We calculate the ionisation energy, electron affinity and band gap of 13 films that contain selenium with LDA, using CP2K, and collect the results in the table below. The crystal structures stem from an earlier relaxation with PBE.

| crystal | crystal structure | film | ionisation energy (eV) | electron affinity (eV) | band gap (eV) |
|---|---|---|---|---|---|
| BiSb3Te4Se2(010) | Cm | 6.3 Å | 5.082 | 4.494 | 0.6 |
| Cd3TeSe2(11-20) | P3m1 | 9.0 Å | 5.693 | 4.487 | 1.2 |
| Cd3SeS2(11-20) | P3m1 | 6.4 Å | 5.964 | 4.434 | 1.5 |
| Cd3TeSeS(010) | Cm | 6.6 Å | 5.749 | 4.289 | 1.5 |
| GaInTeSe(100) | C2 | 8.4 Å | 5.102 | 4.222 | 0.9 |
| Cd5Te3Se2(010) | Cm | 6.9 Å | 5.595 | 4.199 | 1.4 |
| Zn3Cd2TeSe4(100) | Imm2 | 6.3 Å | 5.579 | 4.173 | 1.4 |
| Sn2TeSe(11-20) | R-3m | 4.4 Å | 5.088 | 4.043 | 1.0 |
| MgZnSeS(11-20) | P3m1 | 12.1 Å | 6.107 | 3.994 | 2.1 |
| ZnCdSeS(11-20) | P3m1 | 4.1 Å | 6.256 | 3.768 | 2.5 |
| Mg2Zn3SnSe3S3(10-10) | P31m | 12.1 Å | 5.105 | 3.697 | 1.4 |
| Zn4CdSe5(100) | I-4m2 | 4.1 Å | 5.813 | 3.689 | 2.1 |
| CdPbTeSe(11-20) | R3m | 4.4 Å | 5.444 | 3.493 | 2.0 |

Sorting by ionisation energy, we find that the band gap mostly rises along with it. A case that does not fit is the comparison of Cd3TeSe2(11-20) (ionisation energy 5.693 eV, band gap 1.2 eV) with CdPbTeSe(11-20) (ionisation energy 5.444 eV, band gap 2.0 eV), where the higher ionisation energy is accompanied by a smaller band gap. Among the crystals, ZnCdSeS(11-20) reaches the highest ionisation energy with 6.256 eV, while BiSb3Te4Se2(010) shows the lowest ionisation energy with 5.082 eV. The ionisation energy barely separates BiSb3Te4Se2(010) (5.082 eV) from Mg2Zn3SnSe3S3(10-10) (5.105 eV), while the band gap does: 0.6 eV against 1.4 eV.